## Computed maximum zone-centre phonon frequency without LO shift, band gap and volume per atom of crystals that contain rubidium

For 7 crystals that contain rubidium, the maximum zone-centre phonon frequency without LO shift, band gap and volume per atom were computed with WC in SIESTA 5.4.2. The table shows them.

| crystal | max. phonon at Γ, no LO shift (cm⁻¹) | band gap (eV) | volume per atom (Å³) |
|---|---|---|---|
| Rb2LiLuCl6 (R-3m) | 362 | 5.1 | 27.085 |
| Rb2CaH4 (I4/mmm) | 1166 | 3.2 | 20.593 |
| RbO3F (R3m) | 950 | 2.2 | 19.400 |
| RbTlTe2 (P6_3/mmc) | 123 | 0.0 | 36.755 |
| Rb2PtC2 (P-3m1) | 1796 | 1.1 | 25.520 |
| RbAgI2 (P-3m1) | 100 | 2.2 | 36.054 |
| RbLaS2 (R-3m) | 242 | 2.4 | 30.008 |

The maximum zone-centre phonon frequency without LO shift ranges from 100 cm⁻¹ for RbAgI2 to 1796 cm⁻¹ for Rb2PtC2. In most cases, the crystal with the larger volume per atom has the lower maximum zone-centre phonon frequency without LO shift. Rb2PtC2 and RbO3F go against this. The volume per atom of Rb2PtC2 is larger (25.520 Å³ against 19.400 Å³), but its maximum zone-centre phonon frequency without LO shift is higher (1796 cm⁻¹ against 950 cm⁻¹).